Calculated work function, mean nearest-neighbour distance and surface energy for films with (001) faces that contain platinum

This table records the work function, mean nearest-neighbour distance and surface energy obtained for 15 films with (001) faces that contain platinum. All values were calculated with PBEsol in VASP.

| crystal | crystal structure | film | work function (eV) | mean nearest-neighbour distance (Å) | surface energy (J/m²) |
|---|---|---|---|---|---|
| Pt(001) | fcc | 9.8 Å | 5.77 | 2.7386 | 2.24 |
| PdPtAs4(001) | P2_1/c | 9.0 Å | 5.01 | 2.4372 | 1.11 |
| PtSi(001) | Pnma | 8.9 Å | 4.85 | 2.3988 | 1.74 |
| NbPt2(001) | Immm | 12.7 Å | 5.34 | 2.7706 | 2.59 |
| PtPb4(001) | Ccce | 6.7 Å | 3.83 | 2.7239 | 0.61 |
| TiPt(001) | Pmma | 19.3 Å | 3.91 | 2.7020 | 1.98 |
| CoNi2PtSi4(001) | P2_1/m | 7.7 Å | 5.15 | 2.3022 | 1.83 |
| PtSn4(001) | Ccce | 9.6 Å | 4.42 | 2.6761 | 0.80 |
| PtGe(001) | Pnma | 12.2 Å | 4.65 | 2.4817 | 1.37 |
| Pd2Pt3(001) | C2/m | 13.1 Å | 4.92 | 2.6949 | 2.03 |
| Ni2Pt(001) | P2/m | 6.3 Å | 5.38 | 2.4951 | 1.80 |
| PdPtTe4(001) | P2_1/c | 10.0 Å | 4.52 | 2.6789 | 0.44 |
| Al2CuPt(001) | P2_1 | 14.5 Å | 4.57 | 2.5128 | 1.38 |
| VPt2(001) | Immm | 4.2 Å | 5.58 | 2.6976 | 2.71 |
| Al9Pt2(001) | P2_1/c | 8.8 Å | 4.42 | 2.5155 | 1.43 |

Crystals with a higher surface energy mostly had a larger work function as well. One exception was TiPt(001): its surface energy was higher than that of PdPtAs4(001) (1.98 J/m² against 1.11 J/m²), yet its work function was smaller (3.91 eV against 5.01 eV). Of all entries, the surface energy of VPt2(001) was highest (2.71 J/m²), and that of PdPtTe4(001) was lowest (0.44 J/m²).